# Mean nearest-neighbour distance and minimum direct gap of crystals that contain silicon

We calculated the mean nearest-neighbour distance and minimum direct gap of 9 crystals that contain silicon with r2SCAN, using VASP, and collected the results in the table below.

| crystal | structure | mean nearest-neighbour distance (Å) | minimum direct gap (eV) |
|---|---|---|---|
| NaSiNO | R3m | 1.7721 | 0.3 |
| SiSn | P-3m1 | 2.5360 | 0.5 |
| SiSn | I2_12_12_1 | 2.5049 | 0.5 |
| W2SiGeO8 | Imm2 | 1.8377 | 0.6 |
| SiGe2 | I-4m2 | 2.4116 | 0.7 |
| YTaSiGeO8 | I-4m2 | 1.7705 | 4.0 |
| ZrSiO4 | P-3m1 | 1.7444 | 4.3 |
| CaSiO3 | R-3c | 1.7321 | 4.5 |
| HfSiO4 | Ima2 | 1.7153 | 5.1 |

The mean nearest-neighbour distance mostly goes down as the minimum direct gap goes up. SiGe2 and NaSiNO are an exception. SiGe2 has a larger minimum direct gap than NaSiNO (0.7 eV and 0.3 eV), but a larger mean nearest-neighbour distance (2.4116 Å and 1.7721 Å).